Table of band gaps for crystals that contain silicon

Here we list 8 crystals that contain silicon together with their band gaps. The values are results of rSCAN calculations that we run in VASP. All structures come from a prior relaxation with PBE. The column for mean atomic mass comes from the formula alone.

```
crystal	structure	band gap (eV)	mean atomic mass (u)
HfNbSiGe	Pmmm	0.000	93.0
SiSn	P3m1	0.427	73.4
Si3Ge5Sn2	Cm	0.300	68.5
SiGe	zinc blende	0.819	50.4
MoSi2C3	Imm2	0.000	31.4
Ga2SiO5	Pnma	3.799	30.9
ZnSiN2	Pna2_1	3.708	30.4
SiC	P6_3mc	2.617	20.0
```

- Compare MoSi2C3 and Ga2SiO5: almost equal in mean atomic mass (31.4 u, 30.9 u), they part clearly in band gap (0.000 eV, 3.799 eV).
- The table shows a tendency for band gap to fall where mean atomic mass rises.
- Compare SiSn with MoSi2C3: SiSn has the higher mean atomic mass, 73.4 u against 31.4 u, while its band gap of 0.427 eV is larger than the 0.000 eV of MoSi2C3.
- On average, the band gap comes to 0.373 eV for the 3 crystals that contain germanium and to 2.110 eV for the rest.